Calculations with r2SCAN, performed in the unnamed plane-wave code, yield the product of resistivity and mean free path, electron–phonon coupling constant, formation energy and lattice parameter a of the 6 crystals of space group Imma listed below.

| crystal | resistivity × mean free path (×10⁻¹⁶ Ω m²) | electron–phonon coupling λ | formation energy (eV/atom) | a (Å) |
|---|---|---|---|---|
| AlCuW | 23.196 | 0.242 | −0.124 | 4.7762 |
| TaAlCu | 15.423 | 0.265 | −0.323 | 4.9145 |
| AlCuMo | 18.485 | 0.346 | −0.204 | 4.7698 |
| VMoN | 16.571 | 0.472 | −0.680 | 4.0745 |
| LaIn2 | 22.111 | 0.581 | −0.666 | 4.7816 |
| TiMoN | 12.246 | 0.684 | −0.915 | 4.1650 |

The formation energy and the product of resistivity and mean free path tend to rise together across the table. The tendency does not hold for TaAlCu and VMoN. With a formation energy of −0.323 eV/atom, TaAlCu exceeds VMoN (−0.680 eV/atom), but the product of resistivity and mean free path of TaAlCu, 15.423 ×10⁻¹⁶ Ω m², is smaller than that of VMoN, 16.571 ×10⁻¹⁶ Ω m². Of all crystals listed, AlCuW has the largest product of resistivity and mean free path (23.196 ×10⁻¹⁶ Ω m²) and TiMoN the smallest (12.246 ×10⁻¹⁶ Ω m²).